### Computed maximum atomic spin moments of crystals that contain molybdenum

Here 6 crystals that contain molybdenum are listed with maximum atomic spin moments. These values were calculated in GPAW with PW91. These calculations start from structures relaxed with PBE. The mean atomic mass is taken from the formula, not from the calculations.

```
crystal     structure  max. spin moment of an atom (μB)  mean atomic mass (u)
MnMoCS          P-6m2                               2.2                    49
FeMo3            R-3m                               2.1                    86
MnMo             R-3m                               1.7                    75
HfMoSe4         P-4m2                               1.6                    98
Ta2NbCo8Mo       P3m1                               0.9                    85
Li2CuWMoO8         P1                               0.6                    37
```

Sorting the table by the mean atomic mass does not bring the maximum atomic spin moments into any clear order. For FeMo3 the mean atomic mass is 86 u, close to the 85 u of Ta2NbCo8Mo. The maximum atomic spin moment of FeMo3, 2.1 μB, differs clearly from the 0.9 μB of Ta2NbCo8Mo. Of the crystals in the table, MnMoCS has the largest maximum atomic spin moment, at 2.2 μB. The smallest maximum atomic spin moment belongs to Li2CuWMoO8, at 0.6 μB. Some crystals in this set exist only on paper. Calculations of this kind cannot tell which ones can be made.